Set out below are the volume per atom and density of 8 crystals of space group Fd-3m that contain lead. Every value was calculated with MACE, using MACE-MPA-0.

| crystal | volume per atom (Å³) | density (g/cm³) |
|---|---|---|
| Pb2As2O7 | 13.064 | 7.814 |
| Lu2Pb2O7 | 13.455 | 9.832 |
| Ta2Pb2O7 | 14.327 | 9.359 |
| Y2Pb2O7 | 14.425 | 7.370 |
| LiPb | 25.767 | 6.900 |
| PbSnS2 | 26.183 | 6.184 |
| PbS2 | 26.734 | 5.617 |
| Pb2SeS | 28.718 | 7.595 |

The extremes of density are found in Lu2Pb2O7 (9.832 g/cm³) and PbS2 (5.617 g/cm³). The volume per atom and the density broadly move in opposite directions: where the one is larger, the other is usually lower. Compare Pb2SeS with LiPb: the volume per atom is larger for Pb2SeS (28.718 Å³, against 25.767 Å³), whereas the density is higher (7.595 g/cm³, against 6.900 g/cm³). Pb2SeS has the larger volume per atom, yet it is the denser of the two. The explanation lies in its heavier atoms: the mean atomic mass is 131 u for Pb2SeS, against 107 u for LiPb. Consider Ta2Pb2O7 and Y2Pb2O7. Their volumes per atom are nearly equal, 14.327 Å³ against 14.425 Å³, whereas their densities, 9.359 g/cm³ against 7.370 g/cm³, are not. For the other crystals the mean density is 6.574 g/cm³, while for the 4 that contain oxygen it is 8.594 g/cm³.